Results of a calculation of band gap, elastic constant C12 and elastic constant C33 for crystals that contain magnesium

The following table gives calculated values of band gap, elastic constant C12 and elastic constant C33 for 11 crystals that contain magnesium. The calculations were carried out in the unnamed plane-wave code at the r2SCAN level.

| crystal | band gap (eV) | C12 (GPa) | C33 (GPa) |
|---|---|---|---|
| Li2MgBi (P4/mmm) | 0.00 | 14.0 | 62.00 |
| Na4Mg2CS2 (P4/mmm) | 0.00 | 27.6 | 41.54 |
| Mg2Cd3Se5 (I-4m2) | 1.80 | 30.6 | 61.19 |
| Mg5ZnSe6 (P4/mmm) | 1.06 | 33.0 | 124.58 |
| Mg5ZnS6 (P4/mmm) | 1.77 | 38.0 | 150.81 |
| MgSn3C4N8 (R-3m) | 0.87 | 41.7 | 191.01 |
| Mg5ZnO6 (P4/mmm) | 3.57 | 57.1 | 301.62 |
| BaSr2MgGe2O8 (P-3m1) | 4.72 | 60.2 | 269.35 |
| MgTiCo6C2 (P4/mmm) | 0.00 | 135.9 | 402.42 |
| MgTiO3 (R-3) | 4.06 | 145.5 | 283.14 |
| MgHf2ZnO6 (R3) | 5.15 | 152.4 | 239.29 |

A general tendency emerges from the data, in that a higher elastic constant C33 is usually found in crystals with a higher elastic constant C12. Not all crystals follow the trend, as MgHf2ZnO6 and Mg5ZnO6 show. The elastic constant C12 is higher for MgHf2ZnO6 (152.4 GPa versus 57.1 GPa), but the elastic constant C33 of MgHf2ZnO6, 239.29 GPa, is lower than that of Mg5ZnO6, 301.62 GPa.